Calculations with r2SCAN in GPAW gave the distance to the site's neighbours, change in volume per atom and density of states near the Fermi level of 12 point defects in crystals that contain tin, which are listed in the table.

| crystal | crystal structure | defect | mean distance to neighbours (Å) | change in volume (%) | DOS within 0.4 eV of the Fermi level (states/eV per atom) |
|---|---|---|---|---|---|
| Hf2SnC | P6_3/mmc | 25% Zr | 2.3177 | 0.92 | 0.34 |
| NbSnS2 | P6_3/mmc | 6.25% O | 2.0786 | -0.66 | 0.25 |
| Au5Sn | R32 | 20% Pd | 2.9376 | -2.99 | 0.32 |
| Zr3Sn | Pm-3n | 25% Ge | 3.0457 | -2.02 | 1.14 |
| Ge5Sn | Imm2 | 20% As, +1.6% biaxial strain in the (100) plane | 2.6136 | 0.50 | 0.38 |
| Ti2SnC | P6_3/mmc | 25% Ta | 2.1993 | 0.76 | 0.46 |
| Si5Sn3 | P3m1 | 16.7% Al | 2.5070 | -2.50 | 0.16 |
| Cu3Sn | P6_3/mmc | 16.7% Mn | 2.7430 | 3.61 | 0.31 |
| Si3Ge2Sn2C3 | P3m1 | Sb-doped, cell of 30 atoms | 2.1958 | 0.58 | 0.14 |
| LaCu2Sn2 | P4/nmm | 25% Sb | 2.6196 | 0.05 | 0.28 |
| SiGeSn | P3m1 | 25% Ga | 2.4887 | -3.49 | 0.17 |
| Nb2SnC | P6_3/mmc | 25% O | 2.1580 | 0.43 | 0.48 |

Sorting by the distance to the site's neighbours did not bring the density of states near the Fermi level into any clear order here. For the 4 entries that contain carbon, the mean distance to the site's neighbours came to 2.2177 Å. For the others it came to 2.6292 Å.